Crystals of space group Cmcm: product of resistivity and mean free path and mean nearest-neighbour distance

For 11 crystals of space group Cmcm we have calculated the product of resistivity and mean free path and mean nearest-neighbour distance with r2SCAN, using the unnamed code, and the results are collected in the following table.

| crystal | resistivity × mean free path (×10⁻¹⁶ Ω m²) | mean nearest-neighbour distance (Å) |
|---|---|---|
| In | 7.36 | 3.3010 |
| Ag2Au | 9.83 | 2.8919 |
| CaGe | 31.50 | 2.8451 |
| AlAg2 | 10.32 | 2.7807 |
| ZrAl | 13.55 | 2.7654 |
| Ir2W | 12.42 | 2.7001 |
| AlCu2 | 8.48 | 2.5269 |
| NbP | 12.01 | 2.5150 |
| TaB | 14.32 | 2.1416 |
| WB | 7.16 | 2.0930 |
| TiB | 9.89 | 2.0845 |

The mean nearest-neighbour distance does not appear to follow the product of resistivity and mean free path in any clear way across this table. Although the product of resistivity and mean free path of Ag2Au, 9.83 ×10⁻¹⁶ Ω m², is close to that of TiB, 9.89 ×10⁻¹⁶ Ω m², the mean nearest-neighbour distance of the two is clearly different: 2.8919 Å against 2.0845 Å. The mean nearest-neighbour distance ranges from 2.0845 Å for TiB up to 3.3010 Å for In.